# Crystals of space group R3m that contain chlorine: calculated lattice parameter c, band gap, density and mean nearest-neighbour distance

We calculate the lattice parameter c, band gap, density and mean nearest-neighbour distance of 7 crystals of space group R3m that contain chlorine with optB88-vdW, using CP2K 2026.2, and collect the results in the table below.

```json
[
  {"crystal": "ScCuAsCl", "c (Å)": 21.0670, "band gap (eV)": 0.000, "density (g/cm³)": 3.94, "mean nearest-neighbour distance (Å)": 2.4834},
  {"crystal": "GaInAsCl", "c (Å)": 24.9270, "band gap (eV)": 0.979, "density (g/cm³)": 4.09, "mean nearest-neighbour distance (Å)": 2.6433},
  {"crystal": "BaSnPCl", "c (Å)": 23.6996, "band gap (eV)": 1.151, "density (g/cm³)": 4.15, "mean nearest-neighbour distance (Å)": 2.9653},
  {"crystal": "AlInAsCl", "c (Å)": 24.7287, "band gap (eV)": 1.181, "density (g/cm³)": 3.54, "mean nearest-neighbour distance (Å)": 2.6226},
  {"crystal": "ScInAsCl", "c (Å)": 24.6658, "band gap (eV)": 1.405, "density (g/cm³)": 3.73, "mean nearest-neighbour distance (Å)": 2.6543},
  {"crystal": "LiAgCl2", "c (Å)": 20.6134, "band gap (eV)": 2.254, "density (g/cm³)": 3.24, "mean nearest-neighbour distance (Å)": 2.4193},
  {"crystal": "NaLiBrCl", "c (Å)": 19.3921, "band gap (eV)": 4.489, "density (g/cm³)": 2.80, "mean nearest-neighbour distance (Å)": 2.7215}
]
```

The band gap and the density mostly move in opposite directions: where the band gap is larger, the density is usually lower. BaSnPCl and ScCuAsCl go against the tendency. The band gap of BaSnPCl is larger (1.151 eV, compared with 0.000 eV), and still its density is higher: 4.15 g/cm³ compared with 3.94 g/cm³. The mean band gap is 0.891 eV for the 4 crystals that contain arsenic and 2.631 eV for the rest.

Not every crystal here is known to exist. Calculations of this kind do not show which ones can be made.